We look at 6 single layers. Their effective hole mass and minimum direct gap were calculated with optB88-vdW. The code was SIESTA. Geometry: relaxed with r2SCAN+D3(BJ) before the calculations shown here.

| crystal | hole mass (mₑ) | minimum direct gap (eV) |
|---|---|---|
| Mo2SeS3 | 2.894 | 1.6 |
| GaInS2 | 3.590 | 2.1 |
| MoSe2 | 0.670 | 1.5 |
| Pt2Sn2SeS7 | 0.593 | 1.9 |
| Sn2Se3S | 0.409 | 1.0 |
| HfSeS | 0.210 | 1.0 |

- GaInS2 has the largest effective hole mass, at 3.590 mₑ. HfSeS has the smallest, at 0.210 mₑ.
- Compare minimum direct gap and effective hole mass. In most cases, the crystal with the larger minimum direct gap also has the larger effective hole mass.
- Compare Pt2Sn2SeS7 with Mo2SeS3. Pt2Sn2SeS7 has the larger minimum direct gap: 1.9 eV against 1.6 eV. Its effective hole mass is smaller, though: 0.593 mₑ against 2.894 mₑ.